### Calculated volume per atom and formation energy for crystals of two elements

I ran AM05 calculations in VASP 6.6.1 for 9 crystals of two elements, and the table gives the resulting volume per atom and formation energy. Unlike the other columns, the mean atomic mass came from the formula alone.

\begin{tabular}{lrrr}
\hline
crystal & volume per atom (Å³) & mean atomic mass (u) & formation energy (eV/atom) \\
\hline
GaPt7 (Fm-3m) & 14.8 & 179.4 & -0.2294 \\
W2Si (P-31m) & 17.3 & 131.9 & 0.5667 \\
W2C (Pbcn) & 12.2 & 126.6 & -0.0700 \\
Ag3Sb (Pmm2) & 18.8 & 111.3 & 0.0570 \\
Ga4Pb (P4/nbm) & 21.4 & 97.2 & 0.0741 \\
MgIn2 (Cmmm) & 24.0 & 84.6 & -0.0340 \\
CoGe2 (Cmce) & 14.0 & 68.1 & -0.2555 \\
VAl3 (I4/mmm) & 14.4 & 33.0 & -0.2908 \\
SiC (P6\_3mc) & 10.3 & 20.0 & -0.2619 \\
\hline
\end{tabular}

Crystals with a larger volume per atom mostly had a higher formation energy as well. This did not hold for MgIn2 compared with W2Si. With a larger volume per atom of 24.0 Å³ against 17.3 Å³, MgIn2 still had a lower formation energy, -0.0340 eV/atom against 0.5667 eV/atom. Of all the crystals in the table, MgIn2 came out with the largest volume per atom, 24.0 Å³, while SiC came out with the smallest volume per atom, 10.3 Å³.